The table lists the longitudinal speed of sound and bulk modulus of 7 crystals that contain sulfur, all calculated with PET-OMAD-S in UPET.

| crystal | longitudinal speed of sound (km/s) | bulk modulus (GPa) |
|---|---|---|
| CuBS2 (I-42d) | 7.0 | 121.75 |
| Zn3Hg2SeS4 (Imm2) | 4.0 | 66.38 |
| Ca2ZrSnS6 (P2_1/c) | 5.4 | 66.20 |
| MgBeCdS3 (P3m1) | 5.2 | 63.92 |
| ZnHg3Te2SeS (Cm) | 3.0 | 48.07 |
| Sn4TeSeS6 (R3m) | 3.7 | 36.66 |
| NbAg3Te3S (R3m) | 2.7 | 24.96 |

Among these crystals, NbAg3Te3S has the lowest bulk modulus, 24.96 GPa, and CuBS2 the highest, 121.75 GPa. Crystals with a higher bulk modulus tend to have a higher longitudinal speed of sound as well. Not every pair fits, however. Compared with Ca2ZrSnS6, Zn3Hg2SeS4 has the higher bulk modulus, 66.38 GPa against 66.20 GPa, and still its longitudinal speed of sound of 4.0 km/s is lower than the 5.4 km/s of Ca2ZrSnS6. If we separate the 3 crystals that contain tellurium from the rest, their mean bulk modulus is 36.56 GPa, compared with 79.56 GPa for the rest.